**Titanium-doped crystals: distance to the site's neighbours and change in volume per atom**

Here are 9 titanium-doped crystals with their distance to the site's neighbours and change in volume per atom. The values come from EAM calculations run in LAMMPS.

| crystal | crystal structure | defect | mean distance to neighbours (Å) | change in volume (%) |
|---|---|---|---|---|
| ZrFe2 | I4_1/amd | Ti-doped, −1.5% biaxial strain in the (001) plane, cell of 24 atoms | 2.866 | -0.335 |
| Ta3WMo3 | R3m | Ti-doped, −2.25% biaxial strain in the (0001) plane, cell of 28 atoms | 2.943 | -0.061 |
| Ta | bcc | Ti-doped, cell of 32 atoms | 2.871 | -0.057 |
| TaPd3 | I4/mmm | Ti-doped, cell of 36 atoms | 2.821 | 0.029 |
| Ta2W2Mo | R3m | Ti-doped, cell of 35 atoms | 2.794 | 0.306 |
| W2Mo | I4/mmm | Ti-doped, cell of 27 atoms | 2.750 | 0.333 |
| Al5Ag | P2/m | Ti-doped, cell of 36 atoms | 2.876 | 0.408 |
| Fe | bcc | Ti-doped, cell of 32 atoms | 2.540 | 0.744 |
| FeNi3 | Cu3Au type | Ti-doped, cell of 32 atoms | 2.567 | 1.414 |

- Ti-doped Ta3WMo3 has the largest distance to the site's neighbours in the table at 2.943 Å, and Ti-doped Fe the smallest at 2.540 Å.
- Crystals with a larger change in volume per atom mostly have a smaller distance to the site's neighbours, though not in every case.
- Ti-doped Al5Ag and Ti-doped TaPd3 go against this. Ti-doped Al5Ag has the larger change in volume per atom of the two (0.408 % against 0.029 %), yet its distance to the site's neighbours is larger: 2.876 Å against 2.821 Å.
- The 3 crystals that contain iron have a mean distance to the site's neighbours of 2.658 Å, the others one of 2.843 Å.